Here we look at 14 crystals that contain tin. Their shear modulus and longitudinal speed of sound were calculated with CHGNet 0.3.0, using the chgnet package, and are given in the table.

| crystal | structure | shear modulus (GPa) | longitudinal speed of sound (km/s) |
|---|---|---|---|
| Sr2MnSnO6 | P4/mmm | 63 | 6.0 |
| SnO2 | rutile | 55 | 5.8 |
| BaSnO3 | cubic perovskite | 54 | 5.3 |
| VSn3O8 | Immm | 49 | 5.9 |
| BaSnSO2 | P4/mmm | 37 | 5.2 |
| SnSO | P2_13 | 36 | 5.2 |
| ZnSnN2 | P3m1 | 28 | 4.7 |
| ZnSnPF | P4/mmm | 20 | 4.5 |
| Si2Sn | P3m1 | 17 | 4.8 |
| SiSn | zinc blende | 13 | 4.6 |
| ZnSnP2 | I-42d | 12 | 4.2 |
| K2SnF6 | P-3m1 | 6 | 2.8 |
| Ge7Sn | P-43m | 4 | 3.2 |
| PtSn2 | fluorite | 3 | 3.1 |

- The highest longitudinal speed of sound we found belongs to Sr2MnSnO6, at 6.0 km/s. The lowest belongs to K2SnF6, at 2.8 km/s.
- Most of the time, the crystals whose longitudinal speed of sound is higher are also the ones whose shear modulus is higher.
- VSn3O8 and SnO2 depart from this pattern. The longitudinal speed of sound is higher for VSn3O8 (5.9 km/s) than for SnO2 (5.8 km/s), yet the shear modulus of VSn3O8, at 49 GPa, is lower than the 55 GPa found for SnO2.